Calculated with r2SCAN in VASP 6.6.1, the ionisation energy and band gap of 11 films that contain potassium are collected in the table below.

<table>
<tr><th>crystal</th><th>crystal structure</th><th>film</th><th>ionisation energy (eV)</th><th>band gap (eV)</th></tr>
<tr><td>K2PtC2(11-20)</td><td>P-3m1</td><td>7.8 Å</td><td>2.62</td><td>0.45</td></tr>
<tr><td>KZnP(11-20)</td><td>P6_3/mmc</td><td>4.0 Å</td><td>3.21</td><td>1.78</td></tr>
<tr><td>K2S(111)</td><td>antifluorite</td><td>4.2 Å</td><td>3.24</td><td>2.36</td></tr>
<tr><td>KNaTe(001)</td><td>Pnma</td><td>9.2 Å</td><td>3.58</td><td>2.35</td></tr>
<tr><td>KH2N(100)</td><td>P4_2/ncm</td><td>12.4 Å</td><td>3.63</td><td>2.53</td></tr>
<tr><td>KBiS2(10-10)</td><td>R-3m</td><td>4.8 Å</td><td>4.21</td><td>0.78</td></tr>
<tr><td>KAgSb2S4(100)</td><td>C2</td><td>6.8 Å</td><td>4.96</td><td>1.91</td></tr>
<tr><td>CsK2I3(001)</td><td>–</td><td>12 Å, K at the surface</td><td>5.93</td><td>4.18</td></tr>
<tr><td>K2PtBr6(111)</td><td>Fm-3m</td><td>6.1 Å</td><td>6.57</td><td>1.82</td></tr>
<tr><td>K2TiF6(10-10)</td><td>P-3m1</td><td>19.8 Å</td><td>7.84</td><td>5.44</td></tr>
<tr><td>KHF2(100)</td><td>I4/mcm</td><td>13.7 Å</td><td>8.67</td><td>7.82</td></tr>
</table>

At the top of the ionisation energy range sits KHF2(100) with 8.67 eV. At the bottom is K2PtC2(11-20) with 2.62 eV. As a general tendency, a higher ionisation energy goes with a larger band gap in this table. One exception: K2PtBr6(111) has the higher ionisation energy (6.57 eV against 3.63 eV for KH2N(100)), yet its band gap (1.82 eV) is smaller than that of KH2N(100) (2.53 eV).